## Calculated values of minimum direct gaps for crystals of space group P3m1

Calculations with GLLB-SC in GPAW yield the minimum direct gaps for 7 crystals of space group P3m1. These values make up the table. The structures used here come from an earlier relaxation with PBEsol. The mean atomic mass is not a result of the calculations. It follows directly from the formula.

\begin{tabular}{lrr}
\hline
crystal & mean atomic mass (u) & minimum direct gap (eV) \\
\hline
CaZnO2 & 34.4 & 4.340 \\
ZnBeS2 & 34.6 & 5.098 \\
ZnBeSe2 & 58.1 & 3.624 \\
ZnBeTeSe & 70.2 & 2.386 \\
ZnBeTe2 & 82.4 & 2.870 \\
Sr3GeSe & 82.9 & 1.643 \\
ZnCd7Te8 & 117.1 & 1.418 \\
\hline
\end{tabular}

Among these crystals, ZnBeS2 reaches the largest minimum direct gap. The crystal with the smallest minimum direct gap is ZnCd7Te8. The minimum direct gap mostly falls as the mean atomic mass rises. Compare ZnBeS2 with CaZnO2. The mean atomic mass is 34.6 u for ZnBeS2 and 34.4 u for CaZnO2. The minimum direct gap, however, is 5.098 eV for ZnBeS2 and 4.340 eV for CaZnO2, so it is larger for ZnBeS2. A mean minimum direct gap of 2.225 eV holds for the 3 crystals that contain tellurium. The rest have a mean of 3.676 eV.